**Table of calculated mean nearest-neighbour distance, effective hole mass, density and band gap for crystals of three elements**

Listed below are 7 crystals of three elements together with their mean nearest-neighbour distance, effective hole mass, density and band gap. Each value is the result of an r2SCAN calculation performed in VASP 6.6.1.

```
crystal   structure  mean nearest-neighbour distance (Å)  hole mass (mₑ)  density (g/cm³)  band gap (eV)
CdHgS2       Pmc2_1                                2.552            0.24             6.06            0.7
Al5GaAs6         Cm                                2.456            0.24             3.96            1.8
Al3As2P      Cmc2_1                                2.399            0.38             3.29            2.2
Ga2CdS4         I-4                                2.322            0.53             3.95            2.7
Ce2HfO6       P-3m1                                2.238            1.89             8.22            1.9
Hf2TiO6       P-3m1                                2.111            0.70             9.08            2.3
Zn4CdO5       I-4m2                                2.000            0.41             5.95            0.7
```

Among the crystals in the table, 3 contain oxygen. Their mean effective hole mass is 1.00 mₑ, while that of the rest is 0.35 mₑ. Crystals with a larger effective hole mass tend to have a smaller mean nearest-neighbour distance, although the relation is not strict. The tendency does not hold for Ce2HfO6 and Zn4CdO5: with 1.89 mₑ the effective hole mass of Ce2HfO6 is larger than the 0.41 mₑ of Zn4CdO5, while the mean nearest-neighbour distance of Ce2HfO6, 2.238 Å, is larger than that of Zn4CdO5, 2.000 Å.